**Crystals that contain platinum, density of states near the Fermi level and maximum atomic spin moment**

This table lists the density of states near the Fermi level and maximum atomic spin moment of 8 crystals that contain platinum, which I calculated with WC in FLEUR. Before these calculations, the crystal structures were relaxed with PBEsol. Note on the mean atomic mass: it is derived from the formula, not from the calculations.

```
crystal     structure  DOS within 0.2 eV of the Fermi level (states/eV per atom)  max. spin moment of an atom (μB)  mean atomic mass (u)
MnPtGe       P6_3/mmc                                                      0.598                               3.3                 107.5
Fe3Ni4Pt       P4/mmm                                                      0.754                               2.8                  74.7
FeCoNiPt       P4/mmm                                                      0.801                               2.8                  92.1
MnFeCo3Pt3       R-3m                                                      1.017                               3.0                 109.1
CoPt           P4/mmm                                                      1.089                               1.9                 127.0
FeCoPt           I4mm                                                      1.116                               2.7                 103.3
Co3Ni3Pt2        P4mm                                                      1.153                               1.8                  92.9
CoNi2Cu4Pt     P4/mmm                                                      1.220                               1.6                  78.2
```

Of all the crystals here, MnPtGe has the largest maximum atomic spin moment (3.3 μB) and CoNi2Cu4Pt the smallest maximum atomic spin moment (1.6 μB). I see a tendency for crystals with a larger maximum atomic spin moment to have a lower density of states near the Fermi level, with some exceptions. Compare MnFeCo3Pt3 with Fe3Ni4Pt. With 3.0 μB against 2.8 μB, MnFeCo3Pt3 has a larger maximum atomic spin moment, yet its density of states near the Fermi level of 1.017 states/eV per atom is higher than the 0.754 states/eV per atom of Fe3Ni4Pt. For the 4 crystals that contain iron, the maximum atomic spin moment averages 2.8 μB, against 2.1 μB for the remaining ones.

I should point out that these calculations say nothing about whether every crystal listed can actually be made. Some are known only on paper.